# Table of ionisation energy and minimum direct gap for sheets that contain selenium

The table lists the ionisation energy and minimum direct gap of 10 sheets that contain selenium, calculated with r2SCAN in GPAW. Before these calculations, the structures were relaxed with rev-vdW-DF2.

| crystal | form | ionisation energy (eV) | minimum direct gap (eV) |
|---|---|---|---|
| Ge2TeSe | single layer | 4.35 | 0.79 |
| WTeSe | 4 layers | 3.59 | 0.83 |
| GeSe | 3 layers | 4.69 | 1.15 |
| WMoTe2Se2 | 2 layers | 5.02 | 1.16 |
| Pb2TeSe | single layer | 4.50 | 1.18 |
| Ge2SeS | 3 layers | 4.89 | 1.41 |
| Ge4Se3S | single layer | 4.70 | 1.44 |
| WSe2 | single layer | 5.29 | 1.74 |
| PtSe2 | single layer | 5.95 | 1.77 |
| GaSe | single layer | 6.13 | 2.58 |

In the table, the highest ionisation energy belongs to GaSe (6.13 eV) and the lowest ionisation energy to WTeSe (3.59 eV). Where the minimum direct gap is larger, the ionisation energy is mostly higher too. An exception is Ge4Se3S: its minimum direct gap is larger than that of WMoTe2Se2 (1.44 eV against 1.16 eV), yet its ionisation energy is lower (4.70 eV against 5.02 eV).